### Crystals that contain lithium: elastic constant C11, volume per atom and elastic constant C12

The table lists the elastic constant C11, volume per atom and elastic constant C12 of 6 crystals that contain lithium. All values were calculated with r2SCAN in the unnamed plane-wave code.

| crystal | structure | C11 (GPa) | volume per atom (Å³) | C12 (GPa) |
|---|---|---|---|---|
| LiIr2Si | Heusler | 480.3 | 12.00 | 140.08 |
| LiPd2Pb | Heusler | 98.4 | 16.64 | 103.34 |
| Li8TiO6 | P6_3cm | 144.1 | 9.43 | 50.90 |
| LiIn2TlC2 | P-6m2 | 69.5 | 18.35 | 35.49 |
| Li2CdSiS4 | I-4 | 60.9 | 20.85 | 28.99 |
| Li3Y | Fm-3m | 15.5 | 23.65 | 23.87 |

- Volume per atom and elastic constant C11 tend to move in opposite directions. Where the volume per atom is larger, the elastic constant C11 is usually lower.
- LiIr2Si and Li8TiO6 run against this trend. LiIr2Si has the larger volume per atom (12.00 Å³ against 9.43 Å³). Yet its elastic constant C11 is higher, at 480.3 GPa against 144.1 GPa.
- Of all crystals listed, Li3Y has the largest volume per atom (23.65 Å³). Li8TiO6 has the smallest volume per atom (9.43 Å³).